Listed below are the band gap, effective electron mass and effective hole mass of 6 crystals of space group P3m1 that contain phosphorus, as calculated using PBE and the GPAW code. The structures entering these calculations had been optimized with PBEsol. The values of the mean atomic mass derive from the formula of each crystal, not from the calculations. The band gaps reported here were calculated with PBE, which usually yields values smaller than those measured.

```
crystal    mean atomic mass (u)  band gap (eV)  electron mass (mₑ)  hole mass (mₑ)
AlGa2As2P                  57.9           1.05                0.09            0.18
LiCrPBr                    42.5           0.51                1.09            1.19
Ga2InAsP2                  65.2           0.76                0.07            0.14
AlBSbP                     47.6           0.73                0.27            0.28
AlB2PN2                    17.9           0.72                0.53            0.38
AlGaBP3                    33.4           0.90                0.41            0.28
```

For most of the crystals, a larger band gap goes together with a smaller effective hole mass. One departure from the trend involves AlGa2As2P and Ga2InAsP2: AlGa2As2P has the larger band gap of the two (1.05 eV versus 0.76 eV) but the larger effective hole mass (0.18 mₑ versus 0.14 mₑ). The band gap is largest for AlGa2As2P (1.05 eV) and smallest for LiCrPBr (0.51 eV).